CP2K calculations with revPBE+D3(BJ) gave the lattice parameter a and formation energy of the 8 crystals of space group P3m1 that contain nitrogen in the table. The mean atomic mass is not a calculated result but follows from the formula.

\begin{tabular}{lrrr}
\hline
crystal & a (Å) & formation energy (eV/atom) & mean atomic mass (u) \\
\hline
ZnSiN2 & 3.03 & -0.522 & 30.4 \\
Al2InAsN2 & 3.04 & -0.723 & 45.3 \\
ZnGeN2 & 3.18 & -0.001 & 41.5 \\
ZnSnN2 & 3.39 & 0.173 & 53.0 \\
Al3Sb3As4N2 & 3.55 & 0.150 & 64.5 \\
Al3SbPN & 3.65 & -0.247 & 41.3 \\
Al3In3As4N2 & 3.84 & -0.085 & 62.8 \\
In3SbPN & 4.05 & 0.176 & 85.2 \\
\hline
\end{tabular}

On the whole, the mean atomic mass is higher for crystals whose lattice parameter a is larger. Not every pair fits. Although the lattice parameter a of Al3SbPN is larger than that of Al2InAsN2 (3.65 Å, 3.04 Å), its mean atomic mass, 41.3 u, is lower than the 45.3 u of Al2InAsN2. In3SbPN has the largest lattice parameter a in the table (4.05 Å), and ZnSiN2 has the smallest lattice parameter a (3.03 Å). The 3 crystals that contain antimony have a mean lattice parameter a of 3.75 Å, the others one of 3.30 Å. Whether each of these crystals can actually be made is not settled by such calculations, and some are purely hypothetical.